# Table of densities of states near the Fermi level for crystals of three elements

Calculations with LDA in Quantum ESPRESSO gave the densities of states near the Fermi level listed here for 12 crystals of three elements. Structures used here come from an earlier relaxation with PBE. No calculation is needed for the mean atomic mass, which follows from the formula.

| crystal | structure | DOS within 0.2 eV of the Fermi level (states/eV per atom) | mean atomic mass (u) |
|---|---|---|---|
| Ti2CrSi6 | C222 | 0.366 | 35.1 |
| TiMoSi4 | F222 | 0.369 | 42.7 |
| Ni3PdSi4 | Pm | 0.278 | 49.4 |
| NbW2Si6 | C2/m | 0.258 | 69.9 |
| Co2Cu2Ag | R3m | 1.020 | 70.6 |
| AlMo6Si | Pm-3 | 0.515 | 78.8 |
| MnCuTe2 | R-3m | 0.421 | 93.4 |
| Ni2CuPt | P-6m2 | 1.511 | 94.0 |
| Co2IrRu | C2/m | 1.456 | 102.8 |
| Mn2PdPt | P4/mmm | 0.584 | 102.8 |
| ZrRu2W | P4/mmm | 1.012 | 119.3 |
| Ta6AlSi | Pm-3 | 1.290 | 142.6 |

Of all entries, Ni2CuPt has the highest density of states near the Fermi level (1.511 states/eV per atom) and NbW2Si6 the lowest (0.258 states/eV per atom). A higher density of states near the Fermi level is, as a rule, accompanied by a higher mean atomic mass. Ni2CuPt departs from this pattern relative to ZrRu2W. Its density of states near the Fermi level is higher, 1.511 states/eV per atom against 1.012 states/eV per atom, while its mean atomic mass is lower, 94.0 u against 119.3 u.